### Table of maximum shift of a host atom, outward shift of the neighbours and defect formation energy for iodine vacancies

I ran PBEsol calculations in VASP 6.6.1 for 13 iodine vacancies. The table gives their maximum shift of a host atom, outward shift of the neighbours and defect formation energy.

```json
[
  {"crystal": "Cu2AuI3", "crystal structure": "P3m1", "defect": "I vacancy (site 3 of 6), cell of 35 atoms", "max. shift of a host atom (Å)": 1.0, "mean outward shift of neighbours (Å)": 0.718, "defect formation energy (eV)": 3.170},
  {"crystal": "NaAg2IBr2", "crystal structure": "P3m1", "defect": "I vacancy, cell of 23 atoms", "max. shift of a host atom (Å)": 0.9, "mean outward shift of neighbours (Å)": -0.465, "defect formation energy (eV)": 2.363},
  {"crystal": "CdHgPI", "crystal structure": "Pmm2", "defect": "I vacancy, cell of 31 atoms", "max. shift of a host atom (Å)": 0.3, "mean outward shift of neighbours (Å)": 0.223, "defect formation energy (eV)": 2.769},
  {"crystal": "Mg2AlIN2", "crystal structure": "I-4m2", "defect": "I vacancy, cell of 29 atoms", "max. shift of a host atom (Å)": 0.2, "mean outward shift of neighbours (Å)": -0.239, "defect formation energy (eV)": 2.040},
  {"crystal": "MgScSe2I", "crystal structure": "I-4m2", "defect": "I vacancy, cell of 24 atoms", "max. shift of a host atom (Å)": 0.2, "mean outward shift of neighbours (Å)": 0.215, "defect formation energy (eV)": 3.025},
  {"crystal": "Mg2AsI", "crystal structure": "P3m1", "defect": "I vacancy, cell of 35 atoms", "max. shift of a host atom (Å)": 0.2, "mean outward shift of neighbours (Å)": -0.021, "defect formation energy (eV)": 3.349},
  {"crystal": "NaAlI4", "crystal structure": "Pnma", "defect": "I vacancy (site 1 of 3), cell of 23 atoms", "max. shift of a host atom (Å)": 0.2, "mean outward shift of neighbours (Å)": -0.179, "defect formation energy (eV)": 2.732},
  {"crystal": "CsTlICl", "crystal structure": "P4mm", "defect": "I vacancy, cell of 31 atoms", "max. shift of a host atom (Å)": 0.1, "mean outward shift of neighbours (Å)": -0.103, "defect formation energy (eV)": 2.951},
  {"crystal": "LaCI", "crystal structure": "–", "defect": "I vacancy, sheet, cell of 23 atoms", "max. shift of a host atom (Å)": 0.1, "mean outward shift of neighbours (Å)": 0.120, "defect formation energy (eV)": 2.758},
  {"crystal": "RbKIBr", "crystal structure": "P4/mmm", "defect": "I vacancy, cell of 31 atoms", "max. shift of a host atom (Å)": 0.1, "mean outward shift of neighbours (Å)": -0.059, "defect formation energy (eV)": 3.616},
  {"crystal": "Ba2SbI", "crystal structure": "P3m1", "defect": "I vacancy, cell of 35 atoms", "max. shift of a host atom (Å)": 0.1, "mean outward shift of neighbours (Å)": -0.030, "defect formation energy (eV)": 3.653},
  {"crystal": "Au2S3I", "crystal structure": "R-3m", "defect": "I vacancy, cell of 23 atoms", "max. shift of a host atom (Å)": 0.0, "mean outward shift of neighbours (Å)": -0.006, "defect formation energy (eV)": 0.029},
  {"crystal": "CsI", "crystal structure": "rock salt", "defect": "I vacancy, cell of 31 atoms", "max. shift of a host atom (Å)": 0.0, "mean outward shift of neighbours (Å)": -0.003, "defect formation energy (eV)": 0.261}
]
```

Defect formation energy and outward shift of the neighbours don't seem to be related here in any clear way. The I vacancy in Cu2AuI3 has the largest outward shift of the neighbours in the table, at 0.718 Å. The I vacancy in NaAg2IBr2 has the smallest, at −0.465 Å.